Effective electron mass and effective hole mass for a set of crystals that contain potassium

For 6 crystals that contain potassium, the effective electron mass and effective hole mass were calculated with r2SCAN, using Quantum ESPRESSO, and are given in the following table.

| crystal | structure | electron mass (mₑ) | hole mass (mₑ) |
|---|---|---|---|
| KCl | rock salt | 0.446 | 1.73 |
| KBr | rock salt | 0.382 | 1.38 |
| KI | rock salt | 0.346 | 1.16 |
| KScHf2O6 | Amm2 | 1.756 | 1.82 |
| KNbS3 | R3m | 0.438 | 0.67 |
| K2IBr | P4/mmm | 0.365 | 1.21 |

Of all crystals listed, KScHf2O6 has the largest effective hole mass (1.82 mₑ) and KNbS3 the smallest (0.67 mₑ). The effective hole mass and the effective electron mass tend to rise together across the table. The tendency does not hold for K2IBr and KNbS3. With an effective hole mass of 1.21 mₑ, K2IBr exceeds KNbS3 (0.67 mₑ), but the effective electron mass of K2IBr, 0.365 mₑ, is smaller than that of KNbS3, 0.438 mₑ. In the series KCl 1.73 mₑ, KBr 1.38 mₑ, KI 1.16 mₑ, a single element is replaced by the next one down its group, and the effective hole mass falls at each step.